The table lists c-axis phonon-limited resistivity at 300 K, c-axis product of resistivity and mean free path, Fermi velocity and basal-plane Drude plasma energy for 18 crystals of space group I4/mmm. All values were calculated with r2SCAN in the unnamed code.

| crystal | c-axis phonon-limited resistivity at 300 K (μΩ cm) | c-axis product of resistivity and mean free path (×10⁻¹⁶ Ω m²) | mean Fermi velocity (×10⁵ m/s) | basal-plane Drude plasma energy (eV) |
|---|---|---|---|---|
| AuPd3 | 15.91 | 8.2 | 2.43 | 5.395 |
| Au3Pt | 2.25 | 9.9 | 9.62 | 6.667 |
| V2W | 19.99 | 6.6 | 4.26 | 7.441 |
| Au3Pd | 2.35 | 10.4 | 9.88 | 7.114 |
| Cu3Pt | 2.56 | 8.5 | 7.76 | 6.408 |
| InAu3 | 13.37 | 10.9 | 12.13 | 8.524 |
| Ta2Ru | 60.50 | 11.7 | 3.83 | 6.134 |
| TaNi3 | 11.65 | 14.8 | 4.50 | 4.477 |
| Pt2Rh | 11.97 | 3.9 | 3.71 | 8.140 |
| Nb2W | 15.40 | 7.7 | 5.38 | 7.962 |
| AgAu3 | 3.23 | 9.3 | 12.86 | 8.221 |
| Au | 2.93 | 8.6 | 14.31 | 9.154 |
| ScAu2 | 11.22 | 17.2 | 6.04 | 4.784 |
| Pt3Mo | 23.47 | 14.6 | 4.54 | 5.966 |
| PtRh3 | 6.84 | 4.0 | 4.20 | 9.083 |
| VMo2 | 5.08 | 8.1 | 7.11 | 7.209 |
| MgZr3 | 66.61 | 27.6 | 2.49 | 2.321 |
| Ag3Pt | 2.60 | 11.8 | 10.09 | 6.695 |

At the top of the range is MgZr3, with the highest c-axis phonon-limited resistivity at 300 K: 66.61 μΩ cm. At the bottom is Au3Pt, with 2.25 μΩ cm. C-axis phonon-limited resistivity at 300 K and Fermi velocity tend to move in opposite directions. Where the c-axis phonon-limited resistivity at 300 K is higher, the Fermi velocity is mostly lower. Not every crystal fits. InAu3 has a higher c-axis phonon-limited resistivity at 300 K than VMo2 (13.37 μΩ cm against 5.08 μΩ cm), but a higher Fermi velocity (12.13 ×10⁵ m/s against 7.11 ×10⁵ m/s). Consider the series Cu3Pt 2.56 μΩ cm, Ag3Pt 2.60 μΩ cm, Au3Pt 2.25 μΩ cm. One element moves down a group, but the c-axis phonon-limited resistivity at 300 K changes direction along the way.